**Exercise: comparing mean nearest-neighbour distance and formation energy across crystals of space group R3m that contain sulfur**

Here we look at 8 crystals of space group R3m that contain sulfur. Their mean nearest-neighbour distance and formation energy were calculated with PBEsol, using VASP 6.6.1, and are collected in the table. The mean atomic mass is not a result of the calculations. It follows directly from the chemical formula.

| crystal | mean atomic mass (u) | mean nearest-neighbour distance (Å) | formation energy (eV/atom) |
|---|---|---|---|
| MgSO | 24.12 | 1.878 | -1.297 |
| Mg5Se4S | 46.95 | 2.529 | -1.249 |
| Li3NbTe3S | 66.07 | 2.454 | -0.739 |
| Cd4SnTeS4 | 82.42 | 2.754 | -0.449 |
| HgPbS2 | 117.98 | 2.588 | -0.269 |
| Ge4SnTeS4 | 66.51 | 2.660 | -0.246 |
| HgS | 116.33 | 2.548 | -0.173 |
| Cu3AsSe3S | 66.82 | 2.353 | -0.020 |

- Crystals with a higher mean atomic mass mostly have a higher formation energy as well.
- Check HgPbS2 and Cu3AsSe3S for yourself. HgPbS2 has the higher mean atomic mass (117.98 u, against 66.82 u for Cu3AsSe3S), yet its formation energy (-0.269 eV/atom) is lower than that of Cu3AsSe3S (-0.020 eV/atom).
- An almost equal mean atomic mass does not guarantee a similar formation energy. Li3NbTe3S and Cu3AsSe3S have mean atomic masses of 66.07 u and 66.82 u, yet formation energies of -0.739 eV/atom and -0.020 eV/atom.